Crystals of the Cu3Au type that contain silicon, with calculated lattice parameter a, density of states near the Fermi level and formation energy

For 6 crystals of the Cu3Au type that contain silicon, the lattice parameter a, density of states near the Fermi level and formation energy were calculated with PBEsol, using VASP. The results are given in the following table.

\begin{tabular}{lrrr}
\hline
crystal & a (Å) & DOS within 0.2 eV of the Fermi level (states/eV per atom) & formation energy (eV/atom) \\
\hline
Ni3Si & 3.461 & 0.6 & -0.5341 \\
Fe3Si & 3.524 & 0.9 & -0.3071 \\
Mn3Si & 3.538 & 1.0 & -0.2559 \\
Ir3Si & 3.795 & 0.9 & -0.1834 \\
Li3Si & 3.910 & 0.5 & -0.0888 \\
Nb3Si & 4.044 & 1.0 & -0.2818 \\
\hline
\end{tabular}

Of all entries, Nb3Si has the largest lattice parameter a (4.044 Å) and Ni3Si the smallest (3.461 Å). In general, the lattice parameter a is larger where the formation energy is higher. Compared with Nb3Si, Ir3Si has a higher formation energy, -0.1834 eV/atom against -0.2818 eV/atom. Its lattice parameter a, however, is smaller: 3.795 Å against 4.044 Å.